**Calculated values of density of states near the Fermi level and work function for films with (001) faces**

For 6 films with (001) faces, the table gives the density of states near the Fermi level and work function. The values come from calculations with revPBE, carried out in Quantum ESPRESSO. Before these calculations, the structures were relaxed with PBEsol.

| crystal | crystal structure | film | DOS within 0.2 eV of the Fermi level (states/eV per atom) | work function (eV) |
|---|---|---|---|---|
| TiSi2(001) | Cmcm | 8.9 Å | 0.34 | 4.369 |
| VC(001) | rock salt | 10.3 Å | 0.56 | 4.072 |
| Au5Pd3Pt2(001) | – | 12 Å, Pt at the surface | 0.84 | 5.371 |
| ReMo2(001) | Fmmm | 19.9 Å | 1.00 | 4.600 |
| Ni(001) | fcc | 5.2 Å | 1.61 | 4.768 |
| Y(001) | fcc | 5.0 Å | 2.78 | 2.693 |

No clear trend links the density of states near the Fermi level to the work function here. At 5.371 eV, the work function of Au5Pd3Pt2(001) is the largest in the table. At the other end stands Y(001), with 2.693 eV.